All band gap and ionisation energy values in the following table come from PBEsol calculations in GPAW. The table covers 9 films that contain oxygen. For the structures themselves I relied on a prior relaxation with LDA.

| crystal | crystal structure | film | band gap (eV) | ionisation energy (eV) |
|---|---|---|---|---|
| GeO2(101) | rutile | 7.2 Å | 1.09 | 7.33 |
| TiO2(001) | P4_2/mnm | 5.8 Å | 2.81 | 6.79 |
| LiGaO2(11-20) | R-3m | 8.7 Å | 2.76 | 5.91 |
| Mg2ZnO3(10-10) | P-3m1 | 5.1 Å | 1.94 | 5.86 |
| Li2HfO3(100) | C2/m | 4.7 Å | 3.99 | 5.84 |
| ZnCdO2(11-20) | R3m | 10.0 Å | 0.69 | 5.66 |
| Ta2O5(010) | Cmmm | 12.9 Å | 0.70 | 5.63 |
| HfO2(001) | rutile | 8.0 Å | 3.24 | 5.16 |
| YBiTeO2(100) | I4mm | 7.8 Å | 1.29 | 3.98 |

The largest band gap in the table belongs to Li2HfO3(100) (3.99 eV), the smallest to ZnCdO2(11-20) (0.69 eV). The band gap and ionisation energy columns show no clear relation to each other.